For 9 point defects in crystals that contain silicon, the maximum atomic spin moment and gap between filled and empty levels were calculated with PBE. The calculations were run in Quantum ESPRESSO, and the results are collected in the table below.

| crystal | crystal structure | defect | max. spin moment of an atom (μB) | gap between filled and empty levels (eV) |
|---|---|---|---|---|
| SiO2 | C2 | H interstitial, cell of 25 atoms | 0.89 | 4.65 |
| TiSi3O8 | C2/m | H interstitial, cell of 37 atoms | 0.26 | 0.00 |
| TiSiO4 | C2 | N-doped, cell of 36 atoms | 0.51 | 0.63 |
| Hf2SiGeO8 | I-4 | In-doped, cell of 24 atoms | 0.08 | 0.00 |
| Si2N2O | Cmc2_1 | 25% Bi | 0.21 | 0.10 |
| NaGaSi2O6 | C2/c | 25% Sb | 0.16 | 0.00 |
| Mg2SiGeO6 | R3 | Bi-doped, cell of 40 atoms | 0.16 | 0.18 |
| LuYSi2O7 | C2 | 4.76% N | 0.49 | 0.82 |
| ZrSi5C6 | R3 | Si vacancy (site 3 of 3), cell of 23 atoms | 0.35 | 0.00 |

The maximum atomic spin moment ranges from 0.08 μB for In-doped Hf2SiGeO8 to 0.89 μB for the H interstitial in SiO2. Where the gap between filled and empty levels is larger, the maximum atomic spin moment is mostly larger too. The tendency does not hold for Bi-doped Mg2SiGeO6 and the Si vacancy in ZrSi5C6. Of the two, Bi-doped Mg2SiGeO6 has the larger gap between filled and empty levels, at 0.18 eV compared with 0.00 eV. Its maximum atomic spin moment, however, is smaller: 0.16 μB compared with 0.35 μB.